### Results for crystals of space group I-42m: band gaps

For 6 crystals of space group I-42m I calculated the band gaps with LDA, using VASP. The results are in the table. All structures had been relaxed with PBEsol first, and the calculations here were done on those. The mean atomic mass did not need a calculation and simply followed from the chemical formula.

```
crystal,mean atomic mass (u),band gap (eV)
ZrHf3S8,73.6,0.9
Hf3SnS8,75.9,0.9
Ba6SiSnO10,62.8,1.7
ZrHf3Se8,104.9,0.5
ZrHf3O8,62.9,4.3
ZnAg2SnTe4,113.8,0.0
```

Crystals with a larger band gap mostly had a lower mean atomic mass. ZrHf3O8 and Ba6SiSnO10 did not fit this. The band gap of ZrHf3O8 was larger (4.3 eV against 1.7 eV), but its mean atomic mass was higher, 62.9 u against 62.8 u. With only one element replaced by the next one down its group, the band gap went down each time (ZrHf3O8 4.3 eV, ZrHf3S8 0.9 eV, ZrHf3Se8 0.5 eV).